# Table: minimum direct gap and ionisation energy of films that contain indium

The table lists minimum direct gap and ionisation energy for 7 films that contain indium, calculated with r2SCAN+D4 in the unnamed plane-wave code. Structures were relaxed beforehand with PBEsol.

```
crystal          crystal structure    film  minimum direct gap (eV)  ionisation energy (eV)
InF3(11-20)                   R-3c  13.5 Å                    3.636                   10.05
AlIn4Sb2P3(010)                R3m   8.6 Å                    1.389                    5.20
GaInSb2(11-20)                 R3m   8.9 Å                    1.187                    4.77
GaIn2Sb2As(100)               Imm2   8.8 Å                    1.097                    4.81
In2AsP(11-20)                  R3m   6.3 Å                    1.075                    5.25
In2PN(110)                  Pmc2_1  10.0 Å                    0.969                    5.43
GaIn3N4(11-20)                 R3m   8.6 Å                    0.707                    5.35
```

The ionisation energy is highest for InF3(11-20) and lowest for GaInSb2(11-20), at 10.05 eV and 4.77 eV. No clear link between the minimum direct gap and the ionisation energy is visible here.